**Band gaps across crystals that contain rubidium**

Ran 12 crystals that contain rubidium in GPAW with TASK. The table lists the resulting band gaps. Crystal structures: relaxed with r2SCAN first. The values here were calculated on those. Mean atomic mass was taken from the chemical formula. No calculation involved.

<table>
<tr><th>crystal</th><th>structure</th><th>band gap (eV)</th><th>mean atomic mass (u)</th></tr>
<tr><td>Rb2Mg2SbP</td><td>P4mm</td><td>2.79</td><td>62.05</td></tr>
<tr><td>Rb2KInF6</td><td>Fm-3m</td><td>8.34</td><td>43.88</td></tr>
<tr><td>RbCaF3</td><td>cubic perovskite</td><td>10.36</td><td>36.51</td></tr>
<tr><td>RbK2BiBr6</td><td>Fm-3m</td><td>4.74</td><td>85.21</td></tr>
<tr><td>RbCl</td><td>rock salt</td><td>8.46</td><td>60.46</td></tr>
<tr><td>Rb2MnF6</td><td>Fm-3m</td><td>3.38</td><td>37.76</td></tr>
<tr><td>Rb2VF6</td><td>Fm-3m</td><td>0.00</td><td>37.32</td></tr>
<tr><td>Rb2Te</td><td>antifluorite</td><td>4.40</td><td>99.51</td></tr>
<tr><td>Rb3TeF</td><td>Pm-3m</td><td>4.83</td><td>80.60</td></tr>
<tr><td>RbK2BiI6</td><td>Fm-3m</td><td>3.95</td><td>113.40</td></tr>
<tr><td>Rb2SnF6</td><td>Fm-3m</td><td>8.17</td><td>44.85</td></tr>
<tr><td>RbMgSb</td><td>P4/nmm</td><td>2.69</td><td>77.18</td></tr>
</table>

Checked band gap against mean atomic mass. No clear relation in this set.